**Results for elastic constant C44, lattice parameter c, elastic constant C33 and minimum optical phonon frequency of crystals with the rutile structure**

Calculated values of the elastic constant C44, lattice parameter c, elastic constant C33 and minimum optical phonon frequency are given below for 8 crystals with the rutile structure. They were obtained with PET-OMAD-S, using UPET 0.3.1.

\begin{tabular}{lrrrr}
\hline
crystal & C44 (GPa) & c (Å) & C33 (GPa) & min. optical phonon at Γ (cm⁻¹) \\
\hline
MgH2 & 32.37 & 3.0056 & 124.4 & 177.3 \\
RuO2 & 103.29 & 3.1006 & 575.2 & 156.4 \\
WO2 & 127.40 & 2.6748 & 500.3 & 143.6 \\
SiO2 & 236.17 & 2.6806 & 687.0 & 191.4 \\
TiO2 & 116.07 & 2.9373 & 472.8 & 13.4 \\
K2O & 12.73 & 4.1775 & 62.0 & 62.8 \\
OsO2 & 90.65 & 3.1828 & 618.5 & 155.2 \\
BeH2 & 50.92 & 2.3013 & 228.5 & 205.0 \\
\hline
\end{tabular}

At one end of the range lies SiO2, with an elastic constant C33 of 687.0 GPa, and at the other end lies K2O, with an elastic constant C33 of 62.0 GPa. The elastic constant C33 and the elastic constant C44 are broadly related in the same sense, a higher elastic constant C33 usually going with a higher elastic constant C44. Comparison of OsO2 with WO2 shows a departure from this pattern. The elastic constant C33 of OsO2 is higher (618.5 GPa compared with 500.3 GPa), whereas its elastic constant C44 is lower (90.65 GPa compared with 127.40 GPa).